### Films with (100) faces: mean nearest-neighbour distance and work function

The table lists the mean nearest-neighbour distance and work function of 8 films with (100) faces, calculated with PBE in GPAW 26.7.0.

```
crystal      crystal structure    film  mean nearest-neighbour distance (Å)  work function (eV)
WSiGe(100)                Cmmm   7.0 Å                                 2.56               4.368
AlGa(100)                 Aem2  13.7 Å                                 2.57               4.144
Al2Ru(100)              I4/mmm   6.3 Å                                 2.55               4.273
Ir2B3(100)                C2/m  15.7 Å                                 1.98               5.299
Sn(100)               I4_1/amd   5.9 Å                                 2.96               3.911
TiAg(100)               P4/nmm   5.8 Å                                 2.77               3.622
Ga3Co(100)            P4_2/mnm   6.3 Å                                 2.40               4.216
Nb3Ga2(100)             P4/mbm   6.9 Å                                 2.64               4.170
```

At the two ends of the mean nearest-neighbour distance range are Sn(100), with 2.96 Å, and Ir2B3(100), with 1.98 Å. Crystals with a larger mean nearest-neighbour distance mostly have a smaller work function. Compare WSiGe(100) and Ga3Co(100): the mean nearest-neighbour distance of WSiGe(100) is larger (2.56 Å against 2.40 Å), while its work function of 4.368 eV is larger than the 4.216 eV of Ga3Co(100).